## Survey of elastic constant C12, longitudinal speed of sound, formation energy and shear modulus in crystals that contain oxygen

For this screening we calculated the elastic constant C12, longitudinal speed of sound, formation energy and shear modulus of 14 crystals that contain oxygen using r2SCAN+rVV10 as implemented in the unnamed code, and the results are collected in the table.

| crystal | structure | C12 (GPa) | longitudinal speed of sound (km/s) | formation energy (eV/atom) | shear modulus (GPa) |
|---|---|---|---|---|---|
| Al2O3 | R-3c | 164.87 | 10.97 | -3.37 | 166.89 |
| MgTiO3 | R3c | 133.48 | 8.79 | -3.28 | 92.54 |
| MgSiO3 | R3c | 167.56 | 10.70 | -2.92 | 158.19 |
| Sr2HfPbO6 | Fm-3m | 84.43 | 5.94 | -2.79 | 82.88 |
| Ba2TiPbO6 | Fm-3m | 93.57 | 6.13 | -2.74 | 92.61 |
| ZrTiPb2O6 | P4mm | 82.89 | 4.92 | -2.68 | 52.43 |
| ZrTiSnPbO6 | R3m | 120.15 | 5.36 | -2.64 | 47.64 |
| ZrTiSn2O6 | R3m | 125.30 | 5.66 | -2.61 | 45.19 |
| ZnBe3O4 | I-42m | 153.48 | 9.32 | -2.60 | 114.66 |
| MgGeO3 | R-3 | 147.68 | 8.23 | -2.41 | 109.89 |
| GaBO3 | R-3c | 169.19 | 8.70 | -2.40 | 119.86 |
| WPbO4 | I4_1/a | 78.35 | 3.72 | -2.11 | 27.80 |
| Be3HgO4 | I-42m | 148.37 | 6.54 | -2.08 | 80.78 |
| Cu3AgO2 | R-3m | 73.30 | 3.95 | -0.43 | 9.02 |

The highest shear modulus belongs to Al2O3 and the lowest shear modulus to Cu3AgO2, with 166.89 GPa and 9.02 GPa respectively. Crystals with a higher shear modulus mostly have a higher longitudinal speed of sound as well, though the trend is not strict. An exception to this trend shows up with ZrTiPb2O6 and ZrTiSn2O6. Although ZrTiPb2O6 has the higher shear modulus of the two (52.43 GPa against 45.19 GPa), its longitudinal speed of sound is lower, at 4.92 km/s against 5.66 km/s. The mean shear modulus is 48.42 GPa among the 3 crystals that contain zirconium and 95.92 GPa among the rest. Calculations like these don't tell us whether all of these crystals can actually be made, and some of them exist only on paper.